## Computed volume per atom, formation energy and density of selected crystals of space group R-3m

The following table summarises the volume per atom, formation energy and density of 10 crystals of space group R-3m, each calculated with SevenNet-l3i5+D3(BJ) as implemented in SevenNet 0.13.0.

| crystal | volume per atom (Å³) | formation energy (eV/atom) | density (g/cm³) |
|---|---|---|---|
| GaGeTe | 27.72 | -0.22 | 5.391 |
| Zr3HfS8 | 22.31 | -1.64 | 4.395 |
| TiSiO4 | 20.46 | -2.78 | 1.893 |
| SrCa3O4 | 14.59 | -3.03 | 3.869 |
| Y4HfTi3O14 | 12.11 | -3.45 | 5.622 |
| YSc4N5 | 11.82 | -2.04 | 4.761 |
| Zr3Hf2O10 | 11.01 | -3.43 | 7.949 |
| Ge5SnN8 | 10.65 | -0.06 | 6.612 |
| Mg3ZnO4 | 9.47 | -2.47 | 4.434 |
| LiHF2 | 8.59 | -2.38 | 2.221 |

At the two ends of the range in volume per atom are GaGeTe, with 27.72 Å³, and LiHF2, with 8.59 Å³. We find no clear connection between the volume per atom and the density for these crystals. To obtain the density in g/cm³, divide the mean atomic mass in u by the volume per atom in Å³ and multiply by 1.6605.